This page collects the calculated formation energy and minimum direct gap of 12 crystals that contain tin, obtained with r2SCAN+rVV10 in the unnamed plane-wave code.

```
crystal             formation energy (eV/atom)  minimum direct gap (eV)
MgSnS2 (P4/nmm)                          -0.87                    1.196
SrCaSn2O6 (I-42m)                        -2.54                    2.894
CaSnO3 (R-3)                             -2.56                    4.109
PtSnS4 (Imma)                            -0.57                    1.322
Ca2SnO4 (Pbam)                           -2.80                    3.511
PtSnSe4 (Imma)                           -0.45                    0.586
SnC (P6_3mc)                              0.67                    1.056
HfSnSe4 (P-3m1)                          -0.99                    1.335
HfGe2SnO6 (P4/mmm)                       -1.71                    1.980
Sr2GeSnF8 (P4mm)                         -3.30                    4.085
HfZn2SnO6 (R3)                           -2.31                    3.237
SnC (wurtzite)                            0.67                    1.186
```

In most cases, a crystal with a higher formation energy has a smaller minimum direct gap. SnC (wurtzite) and PtSnSe4 are an exception. With 0.67 eV/atom against -0.45 eV/atom, SnC (wurtzite) has the higher formation energy, yet its minimum direct gap of 1.186 eV is larger than the 0.586 eV of PtSnSe4.